Films that contain germanium: ionisation energy and band gap

The table lists the ionisation energy and band gap of 7 films that contain germanium. All values were calculated with PBEsol in VASP 6.6.1.

```
crystal          crystal structure                     film  ionisation energy (eV)  band gap (eV)
Si2GeC(100)                 Pmn2_1                    9.7 Å                     4.9          0.317
Ge2TeSe(11-20)                 R3m                   10.1 Å                     4.8          0.547
SiGe(110)              zinc blende         15.7 Å, H-capped                     4.4          0.768
ZnCd3Ge4N8(010)                  –  14 Å, Zn at the surface                     6.2          1.057
GeO2(110)                   rutile                    9.4 Å                     7.7          1.238
Li2GePbS4(100)               I-42m                    9.7 Å                     6.2          1.920
LiGeBO4(100)                   I-4                    4.5 Å                     7.2          2.221
```

LiGeBO4(100) has the largest band gap in the table, at 2.221 eV. Si2GeC(100) has the smallest band gap, at 0.317 eV. The ionisation energy and the band gap tend to rise together. A crystal with a higher ionisation energy usually has a larger band gap too. Si2GeC(100) does not fit the trend when compared with SiGe(110). It has the higher ionisation energy of the two (4.9 eV and 4.4 eV). However, its band gap is smaller (0.317 eV and 0.768 eV).